## Point defects in crystals that contain zirconium compared by maximum shift of a host atom, outward shift of the neighbours, defect formation energy and density of states near the Fermi level

The table lists the maximum shift of a host atom, outward shift of the neighbours, defect formation energy and density of states near the Fermi level of 13 point defects in crystals that contain zirconium, calculated with PBE in VASP 6.6.1.

```
crystal     crystal structure                                                               defect  max. shift of a host atom (Å)  mean outward shift of neighbours (Å)  defect formation energy (eV)  DOS within 0.4 eV of the Fermi level (states/eV per atom)
ZrTiSi2                Pmn2_1                                         Ti vacancy, cell of 31 atoms                           0.12                                 −0.07                           3.2                                                       0.45
Zr2TiPtSi4                 Pm                    Ti-on-Zr antisite (site 2 of 2), cell of 32 atoms                           0.09                                 −0.07                           0.4                                                       0.56
ZrNbC2                   R-3m                                  Nb-on-Zr antisite, cell of 28 atoms                           0.04                                 −0.04                           0.8                                                       0.32
ZrWC                     P3m1                                          W vacancy, cell of 26 atoms                           0.08                                  0.05                           3.6                                                       0.56
ZrTiN2                   R-3m                                  Zr-on-Ti antisite, cell of 28 atoms                           0.05                                  0.05                           0.1                                                       0.40
ZrTiCrN3                 P3m1                  N vacancy (next to 3 Ti and 3 Zr), cell of 23 atoms                           0.08                                  0.05                           2.8                                                       0.41
ZrSnTe                 P4/nmm                                  Sn-on-Zr antisite, cell of 24 atoms                           0.14                                  0.08                           2.4                                                       0.27
ZrTaC2                 P4/mmm                  C vacancy (next to 2 Ta and 4 Zr), cell of 31 atoms                           0.15                                  0.08                           0.9                                                       0.28
ZrN                    I4/mmm  Zr vacancy, +3% biaxial strain in the (001) plane, cell of 31 atoms                           0.12                                  0.09                           3.2                                                       0.34
ZrHf3C3N                 Pmmm                           C vacancy (next to 6 Hf), cell of 31 atoms                           0.11                                  0.10                           1.8                                                       0.21
ZrTiC2                   R-3m                                         Ti vacancy, cell of 27 atoms                           0.12                                  0.11                           8.8                                                       0.29
Zr2Hf3C2N3                 Cm                           Hf vacancy (site 1 of 3), cell of 29 atoms                           0.14                                  0.12                           5.0                                                       0.21
ZrSnSe4                  Imma                 Se vacancy (next to 2 Sn and 1 Zr), cell of 23 atoms                           0.50                                  0.32                           0.5                                                       0.24
```

The mean density of states near the Fermi level is 0.42 states/eV per atom among the 5 crystals that contain titanium, compared with 0.30 states/eV per atom among the others. In most cases, a crystal with a larger outward shift of the neighbours shows a lower density of states near the Fermi level. Compare the W vacancy in ZrWC with the Nb-on-Zr antisite in ZrNbC2: the outward shift of the neighbours is 0.05 Å for the W vacancy in ZrWC and −0.04 Å for the Nb-on-Zr antisite in ZrNbC2, while the density of states near the Fermi level is 0.56 states/eV per atom and 0.32 states/eV per atom. So the crystal with the larger outward shift of the neighbours here has the higher density of states near the Fermi level. All defects here carry no charge, and their energies assume that atoms are exchanged with the pure elements.